### Computed distance to the site's neighbours, change in volume per atom and substitution energy for a set of aluminium-doped crystals

For 10 aluminium-doped crystals, the distance to the site's neighbours, change in volume per atom and substitution energy were calculated with MACE-MPA-0 in MACE 0.3.16. The values are given below.

```
crystal  crystal structure                      defect  mean distance to neighbours (Å)  change in volume (%)  substitution energy (eV)
Si3GeO8                P-4  Al-doped, cell of 24 atoms                             1.75                   4.4                       1.6
ZnSiO3                 R32  Al-doped, cell of 40 atoms                             1.94                   0.8                      -0.6
CoSi2             fluorite  Al-doped, cell of 24 atoms                             2.39                   0.8                       0.1
Ni7Cu                Fm-3m  Al-doped, cell of 32 atoms                             2.52                   0.4                      -1.6
WSi2                I4/mmm  Al-doped, cell of 27 atoms                             2.64                   0.6                       0.3
GaAgTe2              I-42d  Al-doped, cell of 32 atoms                             2.66                   0.0                      -0.3
HgTe           zinc blende  Al-doped, cell of 32 atoms                             2.69                   0.2                      -0.3
Ta3BeGa               Cmmm  Al-doped, cell of 30 atoms                             2.69                   0.1                       0.2
AgSn2             fluorite  Al-doped, cell of 24 atoms                             2.85                  -1.7                       0.2
CaHg             CsCl type  Al-doped, cell of 32 atoms                             3.28                  -0.3                       0.7
```

No tendency linking the distance to the site's neighbours to the substitution energy can be made out from these values. Al-doped Si3GeO8 has the highest substitution energy (1.6 eV) and Al-doped Ni7Cu the lowest substitution energy (-1.6 eV).

Neutral defects are assumed throughout. The energies are referred to exchange of atoms with the pure elements.